# Summary of change in volume per atom, substitution energy and distance to the site's neighbours for platinum-doped crystals

The table below lists the change in volume per atom, substitution energy and distance to the site's neighbours of 9 platinum-doped crystals, calculated at the SevenNet-l3i5 level with SevenNet 0.13.0.

| crystal | crystal structure | defect | change in volume (%) | substitution energy (eV) | mean distance to neighbours (Å) |
|---|---|---|---|---|---|
| AuSn | NiAs type | Pt-doped, cell of 32 atoms | -0.9 | -0.80 | 2.82 |
| Nb | bcc | Pt-doped, cell of 32 atoms | -0.3 | -1.35 | 2.83 |
| Pd | fcc | Pt-doped, cell of 27 atoms | 0.0 | -0.14 | 2.79 |
| PdSe2 | Pa-3 | Pt-doped, cell of 24 atoms | 0.1 | 0.09 | 2.60 |
| Ba2Hg3Pd7O14 | C2/m | Pt-doped, cell of 26 atoms | 0.4 | -0.30 | 2.00 |
| CoNi4Ru3 | P2/m | Pt-doped, cell of 32 atoms | 1.9 | 0.28 | 2.64 |
| TaCo2 | cubic Laves | Pt-doped, cell of 24 atoms | 2.0 | -0.33 | 2.47 |
| Mg3Ni20B6 | Fm-3m | Pt-doped, cell of 29 atoms | 2.1 | -0.28 | 2.17 |
| CuPN2 | I-42d | Pt-doped, cell of 32 atoms | 2.2 | 2.60 | 2.21 |

The data suggest that the change in volume per atom is generally smaller for crystals with a larger distance to the site's neighbours. Pt-doped TaCo2 and Pt-doped Ba2Hg3Pd7O14 are an exception: the distance to the site's neighbours of Pt-doped TaCo2 is larger (2.47 Å against 2.00 Å), but its change in volume per atom of 2.0 % is larger than that of Pt-doped Ba2Hg3Pd7O14 (0.4 %). For change in volume per atom, the extremes are Pt-doped CuPN2 at 2.2 % and Pt-doped AuSn at -0.9 %, the former being the largest and the latter the smallest in the table.

Only neutral defects are considered. Their energies assume exchange of atoms with the pure elements.